Results for films with (100) faces: minimum direct gap, ionisation energy and electron affinity

In the table below are the minimum direct gap, ionisation energy and electron affinity of 15 films with (100) faces. These values were not taken from elsewhere but calculated by us with PBE in CP2K. The structures used here were relaxed beforehand with r2SCAN.

```
crystal,crystal structure,film,minimum direct gap (eV),ionisation energy (eV),electron affinity (eV)
BaSrF4(100),P4/nmm,8.4 Å,5.5,6.4,0.835
HfSiO4(100),P-42_1m,4.5 Å,5.4,8.1,2.938
BaClF(100),P4/nmm,8.7 Å,5.1,6.3,1.177
Al2O3(100),C2/m,11.6 Å,4.7,7.1,2.508
ZrO2(100),P4_2/nmc,10.8 Å,3.6,6.0,2.472
ZrTiO4(100),Pmma,9.7 Å,2.7,6.5,4.292
SnO2(100),rutile,4.8 Å,1.9,8.1,6.334
Ag3PS4(100),Pmn2_1,11.3 Å,1.8,5.7,3.879
TiSiO4(100),C2/m,4.4 Å,1.7,6.0,4.396
AlIn2As3(100),I-4m2,4.2 Å,1.6,5.2,3.608
ScIn2N3(100),Cmc2_1,10.7 Å,1.4,5.5,4.242
CsAuO(100),Cmcm,5.8 Å,1.4,2.7,1.290
AlGa2As3(100),Imm2,8.0 Å,1.3,5.1,3.996
Hg3Te2Se(100),I-4m2,6.8 Å,0.6,4.9,4.294
KMgBi(100),P4/nmm,9.7 Å,0.5,3.4,2.893
```

The largest minimum direct gap in the table belongs to BaSrF4(100) (5.5 eV), and the smallest to KMgBi(100) (0.5 eV). The table suggests that a larger minimum direct gap goes, more often than not, with a higher ionisation energy. Against this trend, BaClF(100) combines a larger minimum direct gap than SnO2(100) (5.1 eV versus 1.9 eV) with an ionisation energy that is lower (6.3 eV versus 8.1 eV).